Summary of ionisation energy, minimum direct gap and electron affinity for sheets that contain iodine

Listed below are 12 sheets that contain iodine together with their ionisation energy, minimum direct gap and electron affinity. Each value comes from a calculation with HSE06@PBE in GPAW. All calculations used structures that had been relaxed beforehand with r2SCAN+D3(BJ).

| crystal | form | ionisation energy (eV) | minimum direct gap (eV) | electron affinity (eV) |
|---|---|---|---|---|
| SnPbI6 | single layer | 6.67 | 1.6 | 5.15 |
| NbI2O | 2 layers | 5.49 | 1.8 | 3.81 |
| HgI2 | 2 layers | 6.60 | 2.4 | 4.17 |
| BiSbI6 | 3 layers | 6.45 | 2.6 | 3.82 |
| BiIO | 3 layers | 6.83 | 2.7 | 4.53 |
| SbI3 | 2 layers | 6.42 | 2.8 | 3.69 |
| PbI2 | 2 layers | 6.76 | 3.2 | 3.65 |
| MgZnI4 | single layer | 6.83 | 3.3 | 3.86 |
| YSbI6 | single layer | 6.66 | 3.5 | 3.18 |
| ZnI2 | 2 layers | 6.58 | 3.6 | 3.02 |
| MgI2 | 2 layers | 6.97 | 4.9 | 2.40 |
| LaI3 | single layer | 7.40 | 5.2 | 2.26 |

The minimum direct gap and the electron affinity mostly move in opposite directions. A crystal with a larger minimum direct gap usually has a smaller electron affinity. Comparing BiIO with NbI2O shows an exception. The minimum direct gap of BiIO is larger (2.7 eV against 1.8 eV), while its electron affinity is larger (4.53 eV against 3.81 eV). Another exception is MgZnI4 compared with SbI3. The minimum direct gap of MgZnI4 is larger, at 3.3 eV versus 2.8 eV, but its electron affinity (3.86 eV) is larger than that of SbI3 (3.69 eV). At the upper end of the minimum direct gap values is LaI3, with 5.2 eV. At the lower end is SnPbI6, with 1.6 eV.